The table below lists the elastic constant C11, Debye temperature and maximum zone-centre phonon frequency without LO shift of 8 crystals of space group P-42m. All values were calculated with PBE in the unnamed plane-wave code.

```
crystal    C11 (GPa)  elastic Debye temperature (K)  max. phonon at Γ, no LO shift (cm⁻¹)
Sc2HgS4         37.9                          186.4                                334.07
In2HgS4         46.2                          202.5                                300.67
Ga2HgS4         65.0                          250.2                                325.15
Y2ScAlN4       171.7                          407.7                                588.09
ScAlIn2N4      195.4                          459.0                                630.08
ScAlGa2N4      227.4                          585.3                                679.22
ScAlB2N4       297.1                          748.7                                854.07
GeSnC6         361.9                          834.9                                965.41
```

GeSnC6 came out with the highest maximum zone-centre phonon frequency without LO shift, 965.41 cm⁻¹, and In2HgS4 with the lowest maximum zone-centre phonon frequency without LO shift, 300.67 cm⁻¹. When the crystals were compared, those with a higher maximum zone-centre phonon frequency without LO shift mostly also had a higher elastic constant C11. Sc2HgS4 and In2HgS4 went against this. With 334.07 cm⁻¹, Sc2HgS4 had a higher maximum zone-centre phonon frequency without LO shift than In2HgS4, which had 300.67 cm⁻¹. Even so, the elastic constant C11 of Sc2HgS4, 37.9 GPa, was lower than that of In2HgS4, 46.2 GPa. For the 3 crystals that contain sulfur, the mean maximum zone-centre phonon frequency without LO shift came to 319.96 cm⁻¹, compared with 743.37 cm⁻¹ for all the others.